# Films with (100) faces that contain silicon: calculated mean nearest-neighbour distance, work function and surface energy

For 7 films with (100) faces that contain silicon, the table reports the mean nearest-neighbour distance, work function and surface energy. All entries come from PBEsol calculations that we run in Quantum ESPRESSO.

| crystal | crystal structure | film | mean nearest-neighbour distance (Å) | work function (eV) | surface energy (J/m²) |
|---|---|---|---|---|---|
| NiIrSi2(100) | Pmn2_1 | 5.2 Å | 2.290 | 4.88 | 2.225 |
| TiCoNiSi2(100) | I-4m2 | 5.4 Å | 2.291 | 4.66 | 2.580 |
| HfCoNiSi2(100) | I-4m2 | 5.5 Å | 2.310 | 4.66 | 2.645 |
| ZrCo2Si2(100) | I4/mmm | 5.6 Å | 2.315 | 4.57 | 2.873 |
| CaPd2Si2(100) | I4/mmm | 8.3 Å | 2.517 | 4.20 | 1.343 |
| SrAuSi3(100) | I4mm | 4.4 Å | 2.642 | 4.15 | 0.881 |
| LaMnSi(100) | P4/nmm | 4.0 Å | 2.511 | 2.95 | 1.478 |

With 4.88 eV, NiIrSi2(100) reaches the largest work function of the set. LaMnSi(100) marks the other end with 2.95 eV. The mean nearest-neighbour distance and the work function run in opposite directions: where the mean nearest-neighbour distance is larger, the work function is usually smaller.

CaPd2Si2(100) and LaMnSi(100) illustrate a departure: the mean nearest-neighbour distance is 2.517 Å for CaPd2Si2(100) and 2.511 Å for LaMnSi(100), but the work function of CaPd2Si2(100) (4.20 eV) is larger than that of LaMnSi(100) (2.95 eV). For the 3 entries that contain nickel, the average work function comes to 4.73 eV, while the remaining entries average 3.97 eV.